Below are calculated values of elastic constant C11, elastic constant C13 and elastic constant C33 for 8 crystals of space group R-3. The calculations used PET-OMat-S in UPET. The mean atomic mass is not a calculated result. It follows from the formula.

| crystal | C11 (GPa) | C13 (GPa) | mean atomic mass (u) | C33 (GPa) |
|---|---|---|---|---|
| Mn3RuSe8 | 301.88 | 82.78 | 74.8 | 278.74 |
| Ba2TaPS6 | 66.37 | 42.72 | 67.9 | 105.52 |
| Zr3CN | 298.66 | 109.18 | 59.9 | 324.17 |
| FeCoO3 | 326.71 | 126.55 | 32.6 | 289.10 |
| CsAlC2O6 | 154.21 | 34.05 | 28.0 | 66.25 |
| AlNiO3 | 289.59 | 105.94 | 26.7 | 277.93 |
| RbAlC2O6 | 173.43 | 33.26 | 23.2 | 61.97 |
| KAlC2O6 | 184.12 | 32.88 | 18.6 | 58.94 |

- In this table, the elastic constant C33 tends to be higher where the elastic constant C13 is higher.
- FeCoO3 and Zr3CN do not fit the tendency. The elastic constant C13 is 126.55 GPa for FeCoO3 and 109.18 GPa for Zr3CN. The elastic constant C33 is 289.10 GPa for FeCoO3 and 324.17 GPa for Zr3CN, so the elastic constant C33 of FeCoO3 is lower.
- Along KAlC2O6 58.94 GPa, RbAlC2O6 61.97 GPa, CsAlC2O6 66.25 GPa, only one element changes, each time to the next one down its group. The elastic constant C33 grows with each step.